Crystals of four elements: calculated densities of states near the Fermi level

We calculated densities of states near the Fermi level for 8 crystals of four elements. The method was LDA, and the program was GPAW 26.7.0. Before these calculations, the structures had been relaxed with PBE. No calculation was needed for the mean atomic mass. The formula gives it.

<table>
<tr><th>crystal</th><th>structure</th><th>DOS within 0.2 eV of the Fermi level (states/eV per atom)</th><th>mean atomic mass (u)</th></tr>
<tr><td>CdCuGe2O6</td><td>R3</td><td>0.359</td><td>42</td></tr>
<tr><td>Ti3Ge3S2O2</td><td>C2</td><td>0.607</td><td>46</td></tr>
<tr><td>NaSnHBr2</td><td>P4/mmm</td><td>0.173</td><td>61</td></tr>
<tr><td>Ba2NbBiO6</td><td>P4/mmm</td><td>0.115</td><td>67</td></tr>
<tr><td>Zr2Hf3C2N3</td><td>Cm</td><td>0.242</td><td>78</td></tr>
<tr><td>Ba2TiSnSe6</td><td>Pmm2</td><td>0.304</td><td>92</td></tr>
<tr><td>AlGaBiAs</td><td>R3m</td><td>0.100</td><td>95</td></tr>
<tr><td>Ni3Cu2AgBi2</td><td>Pmm2</td><td>0.624</td><td>104</td></tr>
</table>

Of all entries, Ni3Cu2AgBi2 has the highest density of states near the Fermi level (0.624 states/eV per atom). AlGaBiAs has the lowest (0.100 states/eV per atom). In these data, the mean atomic mass does not follow the density of states near the Fermi level in any clear way.